Below are the density and mean nearest-neighbour distance of 15 crystals that contain palladium. These were computed, not measured. We used MACE-MPA-0 as run in MACE. We did not calculate the mean atomic mass. We read it off the chemical formula.

```
crystal        structure  density (g/cm³)  mean nearest-neighbour distance (Å)  mean atomic mass (u)
PdBi              Cmc2_1             12.0                               2.9044                   158
MnFeNi3PdPt2        Amm2             12.2                               2.5981                    98
AgAuPd4Sn4            Pm             10.0                               2.7263                   121
Cr2PdRuP4          P-3m1              6.9                               2.3274                    54
Al2Ga2PdGe           R3m              5.5                               2.5461                    62
FePdPt2             Pmmm             15.4                               2.7610                   138
Ti4Ni2PdPtSi4         Pm              7.1                               2.4359                    60
Co3Pd2Si10          C2/m              5.2                               2.3206                    45
Cu3Pd           P6_3/mmc              9.6                               2.5994                    74
CoNiPdRu            Pmmm             10.4                               2.5996                    81
Fe2Ni4PdPt          Pmmm             10.8                               2.5942                    81
LuPd2Si2          I4/mmm              8.8                               2.5146                    89
CoPd                R-3m             10.2                               2.6442                    83
Pd3Pt3Sb2          I-4m2             14.0                               2.8153                   144
AgHgPd2             C2/m             12.5                               2.8588                   130
```

Mean atomic mass and density tended to rise together. A higher mean atomic mass usually came with a higher density. AgAuPd4Sn4 went against this. Its mean atomic mass was higher than that of Fe2Ni4PdPt (121 u against 81 u). Yet its density was lower: 10.0 g/cm³ against 10.8 g/cm³. AgAuPd4Sn4 was less dense than Fe2Ni4PdPt. This held even though its atoms were heavier. They occupied more space: 20.08 Å³ per atom compared with 12.49 Å³. With density equal to mean atomic mass over volume per atom, that was enough. Of all the crystals, FePdPt2 reached the highest density: 15.4 g/cm³. Co3Pd2Si10 had the lowest density: 5.2 g/cm³. The 3 crystals that contain silicon had a mean density of 7.0 g/cm³. The others averaged 10.8 g/cm³.